**Table of heat capacity at 300 K, elastic constant C11, shear modulus and c-axis thermal expansion coefficient at 300 K for crystals of space group I4/mcm**

None of the numbers below were measured. The heat capacity at 300 K, elastic constant C11, shear modulus and c-axis thermal expansion coefficient at 300 K of these 7 crystals of space group I4/mcm were calculated with PBEsol in VASP.

```
crystal  isobaric heat capacity at 300 K (J/(K·mol of atoms))  C11 (GPa)  shear modulus (GPa)  c-axis thermal expansion coefficient at 300 K (×10⁻⁶/K)
KInTe2                                                   25.2      31.95                11.73                                                    18.07
Hf2Ge                                                    24.3     261.69               100.51                                                     9.38
CsInSe2                                                  25.0      35.81                11.38                                                    12.60
BaZrO3                                                   21.2     264.39                78.31                                                    -2.75
InTlTe2                                                  25.6      40.59                15.67                                                    15.67
KHF2                                                     18.9      52.28                14.94                                                    62.06
RbInTe2                                                  25.2      30.57                10.66                                                    16.43
```

No crystal in the table exceeds the shear modulus of Hf2Ge, at 100.51 GPa, and none falls below that of RbInTe2, at 10.66 GPa. Here shear modulus and elastic constant C11 go hand in hand. Where the shear modulus is higher, the elastic constant C11 is usually higher too. KInTe2 and CsInSe2 go against this trend. KInTe2 has the higher shear modulus (11.73 GPa against 11.38 GPa), yet its elastic constant C11 is lower, at 31.95 GPa against 35.81 GPa. Averaged over the 4 crystals that contain indium, the shear modulus is 12.36 GPa. Averaged over all the others, it is 64.59 GPa.